Here we turn to 6 films that contain iridium. Their mean nearest-neighbour distance, density of states near the Fermi level and work function, as listed in the table, come from calculations with PBEsol performed in VASP.

```
crystal         crystal structure                     film  mean nearest-neighbour distance (Å)  DOS within 0.2 eV of the Fermi level (states/eV per atom)  work function (eV)
Al2Ir3Si4(111)                  –  10 Å, Al at the surface                               2.4116                                                       0.42                 4.1
HfCoIrSi2(110)               Cmme                    4.8 Å                               2.3411                                                       0.95                 4.7
IrSi(001)                    Pnma                    9.4 Å                               2.3847                                                       0.53                 4.8
Ir2SnO6(001)                    –  10 Å, Sn at the surface                               1.9643                                                       0.50                 4.8
CoIr(001)                    C2/m                   17.3 Å                               2.5034                                                       1.45                 5.2
Al3Ir(010)                   C2/m                    7.3 Å                               2.5838                                                       0.43                 4.5
```

Where the work function is larger, the density of states near the Fermi level is usually higher too. A comparison of Ir2SnO6(001) with HfCoIrSi2(110) runs the other way. With 4.8 eV against 4.7 eV, the work function of Ir2SnO6(001) is larger, while its density of states near the Fermi level, 0.50 states/eV per atom against 0.95 states/eV per atom, is lower.